The table below lists the degree of spin polarisation near the Fermi level, density of states near the Fermi level and net spin moment per atom of 10 crystals that contain cobalt, calculated with RPBE in Quantum ESPRESSO 7.5. Before these calculations, the structures had been relaxed with PBEsol. The mean atomic mass needs no calculation of this kind, since it follows from the formula of each crystal.

| crystal | structure | mean atomic mass (u) | degree of spin polarisation (%) | DOS within 0.2 eV of the Fermi level (states/eV per atom) | net moment per atom (μB) |
|---|---|---|---|---|---|
| Co3Au3Ru2 | P4mm | 121 | 34.24 | 1.081 | 0.99 |
| MnAlCoNi | P4mm | 50 | 28.32 | 0.458 | 1.15 |
| FeCoPt | Imm2 | 103 | 68.27 | 1.060 | 1.61 |
| CoNiCu2 | P4mm | 61 | 55.92 | 0.693 | 0.54 |
| Co4NiRu5 | P4/mmm | 80 | 35.79 | 1.572 | 0.69 |
| Co3MoGe4 | R3 | 70 | 15.40 | 0.806 | 0.12 |
| YCo5 | P6/mmm | 64 | 78.38 | 1.488 | 1.18 |
| Fe2Co3Pt3 | P4mm | 109 | 46.16 | 0.766 | 1.48 |
| CoSi | Pmmn | 44 | 10.01 | 0.662 | 0.18 |
| FeCoPd | P3m1 | 74 | 74.25 | 1.168 | 1.59 |

Crystals with a higher degree of spin polarisation near the Fermi level mostly have a larger net spin moment per atom as well. This does not hold for CoNiCu2 and MnAlCoNi. Although CoNiCu2 has a higher degree of spin polarisation near the Fermi level, 55.92 % against 28.32 %, its net spin moment per atom of 0.54 μB is smaller than the 1.15 μB of MnAlCoNi.